# The volume per atom and net spin moment per atom of crystals of space group I-42m, as calculated

The following table holds calculated values of the volume per atom and net spin moment per atom for 9 crystals of space group I-42m. The calculations were done with PBEsol in VASP. Unlike the other columns, the mean atomic mass follows from the formula and not from the calculations.

```
crystal	volume per atom (Å³)	net moment per atom (μB)	mean atomic mass (u)
Zr2HfVO8	10.8	0.083	45
CaRu2PbO6	11.7	0.236	55
SrRu2PbO6	12.0	0.294	59
BaRu2PbO6	12.4	0.327	64
Mn2AlAgO4	12.7	1.249	39
CoCu2GeTe4	25.2	0.202	96
Mn2GaAgTe4	29.8	1.224	100
Cs6ZnCoCl10	33.1	0.167	71
Cs6ZnCuCl10	33.1	0.056	71
```

In this table, the net spin moment per atom does not follow the mean atomic mass in any clear way. When one element is exchanged for heavier members of the same group, as in CaRu2PbO6 0.236 μB, SrRu2PbO6 0.294 μB, BaRu2PbO6 0.327 μB, the net spin moment per atom rises at each step.